Below are the formation energy and band gap of 12 crystals of space group Cmc2_1. All values were calculated with PBE, using VASP.

```json
[
  {"crystal": "MgTi2O5", "formation energy (eV/atom)": -3.0051, "band gap (eV)": 2.8},
  {"crystal": "TaGaO4", "formation energy (eV/atom)": -2.2584, "band gap (eV)": 2.4},
  {"crystal": "TaInO4", "formation energy (eV/atom)": -2.2449, "band gap (eV)": 2.1},
  {"crystal": "MgZnCdS3", "formation energy (eV/atom)": -0.9396, "band gap (eV)": 1.9},
  {"crystal": "Sc2ZrGeO7", "formation energy (eV/atom)": -2.7980, "band gap (eV)": 1.8},
  {"crystal": "Rb2S3", "formation energy (eV/atom)": -0.7984, "band gap (eV)": 1.3},
  {"crystal": "Zn3Te2Se", "formation energy (eV/atom)": -0.5250, "band gap (eV)": 1.0},
  {"crystal": "MgZnCdO3", "formation energy (eV/atom)": -1.6911, "band gap (eV)": 0.9},
  {"crystal": "TaTlO4", "formation energy (eV/atom)": -1.9146, "band gap (eV)": 0.8},
  {"crystal": "HfGeTe4", "formation energy (eV/atom)": -0.4618, "band gap (eV)": 0.4},
  {"crystal": "In3BN4", "formation energy (eV/atom)": 0.0976, "band gap (eV)": 0.2},
  {"crystal": "InCdAgSb2", "formation energy (eV/atom)": 0.0541, "band gap (eV)": 0.0}
]
```

The largest band gap belongs to MgTi2O5 (2.8 eV), the smallest band gap to InCdAgSb2 (0.0 eV). Crystals with a higher formation energy mostly have a smaller band gap.

Compare Rb2S3 with TaTlO4: the formation energy is -0.7984 eV/atom and -1.9146 eV/atom, so Rb2S3 has the higher formation energy. The band gap of Rb2S3 (1.3 eV) is nevertheless larger than that of TaTlO4 (0.8 eV). Another counterexample: the formation energy is higher for TaInO4 (-2.2449 eV/atom) than for Sc2ZrGeO7 (-2.7980 eV/atom), whereas the band gap is larger for TaInO4 (2.1 eV) than for Sc2ZrGeO7 (1.8 eV).